Below are the calculated maximum zone-centre phonon frequency without LO shift, elastic constant C13, minimum optical phonon frequency and elastic constant C33 of 20 crystals of space group R3m. All values were obtained with PET-OMat-S in UPET 0.3.1.

```
crystal      max. phonon at Γ, no LO shift (cm⁻¹)  C13 (GPa)  min. optical phonon at Γ (cm⁻¹)  C33 (GPa)
NbCrSiC                                     640.4        141                            119.6      267.9
HfTi3C3N                                    690.6        139                            113.3      462.8
CoPt2IrSi8                                  382.9        135                             31.3      208.5
Ta3NbCo8                                    356.9        126                             15.1      385.1
Al3CoN                                      616.7         80                             81.5      246.8
NbSi4C5                                     843.1         79                             79.5      457.4
ScGaIn3N5                                   619.8         75                             55.9      247.3
NiCu2Ag3Sn2                                 177.8         64                             25.1      130.9
GaCu3Ag3Sb                                  179.2         58                             21.4       71.2
Mn2CdPdSb2                                  186.9         58                             23.1       76.9
ScAgS2                                      353.4         50                             21.1      141.7
GaB3SbAs3                                   632.3         39                            111.8      192.8
Si7Ge2Pb                                    456.8         36                             26.7      139.0
Zn7Se3S4                                    318.9         34                             31.8      123.8
Ga3In4AsP6                                  350.2         32                             31.4      130.4
MgZn3CdSe5                                  305.6         31                             30.1       93.7
CaSnS3                                      294.0         27                             55.2       51.2
MgSnAs2                                     304.4         23                             44.8       69.0
InAuTeSe                                    153.6         17                             25.1       52.0
Cs2Ba3Sr3                                    70.2          3                             24.6       17.6
```

The maximum zone-centre phonon frequency without LO shift is mostly higher where the minimum optical phonon frequency is higher, though not in every case. The tendency does not hold for CaSnS3 and Ta3NbCo8. The minimum optical phonon frequency of CaSnS3 is higher, 55.2 cm⁻¹ against 15.1 cm⁻¹, but its maximum zone-centre phonon frequency without LO shift, 294.0 cm⁻¹, is lower than that of Ta3NbCo8, 356.9 cm⁻¹. Crystals that contain carbon, 3 in number, average a minimum optical phonon frequency of 104.1 cm⁻¹. The rest average 38.6 cm⁻¹. ScGaIn3N5 and CaSnS3 have nearly the same minimum optical phonon frequency (55.9 cm⁻¹ and 55.2 cm⁻¹), but their maximum zone-centre phonon frequency without LO shift differs clearly: 619.8 cm⁻¹ against 294.0 cm⁻¹. Of the crystals listed, NbCrSiC has the highest minimum optical phonon frequency (119.6 cm⁻¹) and Ta3NbCo8 the lowest minimum optical phonon frequency (15.1 cm⁻¹).